**A table of mean nearest-neighbour distance, minimum direct gap and ionisation energy for films that contain tellurium**

For 13 films that contain tellurium, the mean nearest-neighbour distance, minimum direct gap and ionisation energy were calculated with PBEsol. The calculations were done in Quantum ESPRESSO 7.5. The table shows the results.

```
crystal           crystal structure    film  mean nearest-neighbour distance (Å)  minimum direct gap (eV)  ionisation energy (eV)
CdTe(11-20)                wurtzite   6.9 Å                               2.7676                    1.826                     5.5
MgZnCdTe3(10-10)             P6_3mc   3.9 Å                               2.6581                    2.016                     5.4
Zn4CdTe5(11-20)                 R3m   4.3 Å                               2.5826                    2.271                     5.4
MgZn2Cd2Te5(010)               Imm2   8.9 Å                               2.6706                    1.659                     5.3
Cd4HgTe5(100)                  Imm2   9.2 Å                               2.7716                    1.208                     5.2
ZnTe(110)               zinc blende   8.6 Å                               2.5881                    1.859                     5.2
CdHg4Te5(100)                 I-4m2   4.6 Å                               2.7514                    1.325                     5.1
Hg2TeSe(010)                 Pmc2_1   7.7 Å                               2.6738                    0.401                     4.9
Sc2GeTe2Se2(010)               Imm2   8.5 Å                               2.6588                    0.682                     4.8
Bi2TeO2(101)                 I4/mmm   3.8 Å                               2.3152                    1.411                     4.6
PbTe(001)                 rock salt   9.7 Å                               3.1351                    0.767                     4.6
Pb2TeSe(110)                 Pmc2_1  12.7 Å                               2.9482                    0.601                     4.5
BaTe(110)                 rock salt  12.3 Å                               3.4000                    1.138                     3.8
```

Most crystals with a higher ionisation energy also show a larger minimum direct gap. This does not have to hold for every pair. One exception can be seen when Hg2TeSe(010) is compared with BaTe(110). Hg2TeSe(010) has the higher ionisation energy, 4.9 eV against 3.8 eV. But its minimum direct gap is smaller, 0.401 eV against 1.138 eV. Of all crystals in the table, Zn4CdTe5(11-20) has the largest minimum direct gap, at 2.271 eV. Hg2TeSe(010) has the smallest minimum direct gap, at 0.401 eV. The 3 crystals that contain selenium have a mean minimum direct gap of 0.561 eV. The other crystals have a mean minimum direct gap of 1.548 eV.